**Table of density and mean nearest-neighbour distance for crystals of space group Pmm2**

The table below lists the density and mean nearest-neighbour distance of 10 crystals of space group Pmm2, all calculated with PBEsol in Quantum ESPRESSO.

```
crystal,density (g/cm³),mean nearest-neighbour distance (Å)
Ca6As2IBr3Cl2,3.424,2.8712
AlBSbN,4.989,1.8847
In4Sb3P,5.547,2.6867
GaTlAsP,6.366,2.4667
Li2HfPbSe4,6.495,2.6945
Ba2TiSnO6,6.635,2.1308
ZnHg2PbTe4,6.964,2.7619
TiPdGe2,8.011,2.6320
TiSnPb2O6,8.545,2.0471
CuIrMo2,13.314,2.6747
```

The highest density in the table belongs to CuIrMo2 (13.314 g/cm³), and the lowest to Ca6As2IBr3Cl2 (3.424 g/cm³). We could not find any clear connection between the mean nearest-neighbour distance and the density in these crystals. A similar mean nearest-neighbour distance does not guarantee a similar density, as Li2HfPbSe4 and CuIrMo2 show. Their mean nearest-neighbour distance values are 2.6945 Å and 2.6747 Å, but their density values are 6.495 g/cm³ and 13.314 g/cm³.